The table below lists the volume per atom and formation energy of 13 crystals of space group P4/mmm, which I calculated with PBE in VASP. Unlike the other values, the mean atomic mass follows from the chemical formula and not from the calculations.

| crystal | mean atomic mass (u) | volume per atom (Å³) | formation energy (eV/atom) |
|---|---|---|---|
| InPt5Pb | 185.35 | 18.60 | -0.19 |
| Sn2SbI | 121.52 | 33.70 | -0.05 |
| PdPtSi2 | 89.42 | 14.51 | -0.25 |
| Ho2Ga8Fe | 85.77 | 18.16 | -0.44 |
| Sm2CrGa8 | 82.77 | 19.60 | -0.38 |
| Al2CoPt | 76.99 | 13.23 | -0.76 |
| BePbS2 | 70.08 | 21.01 | 0.01 |
| HfCr12Al3 | 55.21 | 13.46 | 0.08 |
| VNi15Si4 | 52.18 | 10.79 | -0.41 |
| MoTeS6 | 51.99 | 29.92 | 0.46 |
| LiAgO | 43.60 | 12.33 | -0.93 |
| V8CN | 43.36 | 12.32 | -0.31 |
| BaCaFe2O6 | 38.51 | 11.67 | -1.92 |

At one end of the range in formation energy stands MoTeS6 with 0.46 eV/atom, at the other BaCaFe2O6 with -1.92 eV/atom. On the whole, crystals with a higher formation energy also have a larger volume per atom, though the rule is not strict. Not every pair fits. For HfCr12Al3 and Sm2CrGa8 the formation energy is 0.08 eV/atom and -0.38 eV/atom, the volume per atom 13.46 Å³ and 19.60 Å³, so HfCr12Al3 has the smaller volume per atom in spite of its higher formation energy.